**The density, minimum direct gap and lattice parameter a of crystals with the wurtzite structure as calculated**

Here we gather the calculated density, minimum direct gap and lattice parameter a of 6 crystals with the wurtzite structure. Every value was obtained with rVV10 using the unnamed plane-wave code.

```json
[
  {"crystal": "GeTe", "density (g/cm³)": 4.652, "minimum direct gap (eV)": 1.20, "a (Å)": 5.11},
  {"crystal": "GeSe", "density (g/cm³)": 4.229, "minimum direct gap (eV)": 1.37, "a (Å)": 4.80},
  {"crystal": "SnO", "density (g/cm³)": 5.413, "minimum direct gap (eV)": 1.48, "a (Å)": 4.14},
  {"crystal": "MgO", "density (g/cm³)": 2.761, "minimum direct gap (eV)": 3.35, "a (Å)": 3.31},
  {"crystal": "AlN", "density (g/cm³)": 3.180, "minimum direct gap (eV)": 4.07, "a (Å)": 3.13},
  {"crystal": "BN", "density (g/cm³)": 3.413, "minimum direct gap (eV)": 8.24, "a (Å)": 2.56}
]
```

Here the minimum direct gap and the lattice parameter a rank the crystals in opposite ways: the sequence by one property is the other read backwards. The lattice parameter a ranges from 2.56 Å for BN up to 5.11 Å for GeTe, so these two crystals mark the smallest and the largest lattice parameter a in the table.